Table of minimum direct gap, Young's modulus and longitudinal speed of sound for crystals that contain phosphorus

The table below lists the minimum direct gap, Young's modulus and longitudinal speed of sound of 7 crystals that contain phosphorus, all calculated with r2SCAN in the unnamed code.

```
crystal           minimum direct gap (eV)  Young's modulus (GPa)  longitudinal speed of sound (km/s)
Zn2GaPN4 (I-4)                        3.4                    279                               7.847
In2BAsP2 (Cm)                         0.5                    113                               5.310
Al6SbAsP4 (C222)                      1.5                    117                               6.883
Ga6SbAsP4 (C222)                      1.2                    125                               5.581
In6SbAsP4 (C222)                      0.5                     79                               4.496
GaIn2AsP2 (Cm)                        0.8                     96                               4.947
AlInAsP (P3m1)                        1.3                     96                               5.343
```

As a rule, though with exceptions, the longitudinal speed of sound is higher where the minimum direct gap is larger. GaIn2AsP2 and In2BAsP2 go against this. GaIn2AsP2 has the larger minimum direct gap of the two (0.8 eV against 0.5 eV), yet its longitudinal speed of sound is lower: 4.947 km/s against 5.310 km/s. Splitting the table: 4 crystals contain indium, and their mean minimum direct gap is 0.8 eV, against 2.0 eV for the remaining ones.